Computed electronic permittivity, band gap, formation energy and elastic constant C13 for crystals that contain bromine

Each row of the table is one of 13 crystals that contain bromine, and the columns give the electronic permittivity, band gap, formation energy and elastic constant C13. These values were obtained by calculation with PBEsol in the unnamed code.

| crystal | electronic relative permittivity | band gap (eV) | formation energy (eV/atom) | C13 (GPa) |
|---|---|---|---|---|
| Ag5BrCl4 (I4/mmm) | 5.72 | 0.42 | -0.41 | 44.86 |
| MgSn2Br6 (P-31m) | 5.51 | 1.57 | -1.09 | 28.20 |
| LiCuIBr (P3m1) | 4.47 | 1.72 | -0.93 | 17.97 |
| Pb5Br8Cl2 (P4/n) | 6.27 | 2.48 | -1.08 | 22.84 |
| Ca2AuBrO2 (R-3m) | 4.44 | 2.77 | -2.11 | 37.32 |
| Rb2IBrO6 (R3m) | 3.32 | 3.15 | -0.90 | 12.36 |
| Na3BrCl2 (P-6m2) | 2.69 | 3.85 | -1.75 | 11.73 |
| K2Na3Br5 (I4/mmm) | 2.79 | 3.99 | -1.72 | 6.80 |
| Ca5Br8Cl2 (P4/n) | 3.84 | 4.23 | -2.23 | 18.86 |
| Cs5RbBr6 (P-3m1) | 2.65 | 4.30 | -1.90 | 10.66 |
| K2BrClO6 (R3m) | 2.66 | 4.32 | -0.78 | 11.02 |
| Li6BrClO2 (P4/mmm) | 3.46 | 4.52 | -1.82 | 32.91 |
| K4BrCl3 (R-3m) | 2.45 | 4.55 | -1.96 | 13.53 |

Scanning the elastic constant C13 column, you will find the largest value for Ag5BrCl4, at 44.86 GPa, and the smallest for K2Na3Br5, at 6.80 GPa. As a rough rule, crystals with a higher electronic permittivity also tend to have a higher elastic constant C13.

Not every pair follows this rule. K2Na3Br5 has a higher electronic permittivity than K4BrCl3 (2.79 against 2.45), yet its elastic constant C13 is lower: 6.80 GPa against 13.53 GPa. LiCuIBr and Ca2AuBrO2 have nearly the same electronic permittivity, 4.47 and 4.44, but clearly different elastic constant C13: 17.97 GPa against 37.32 GPa.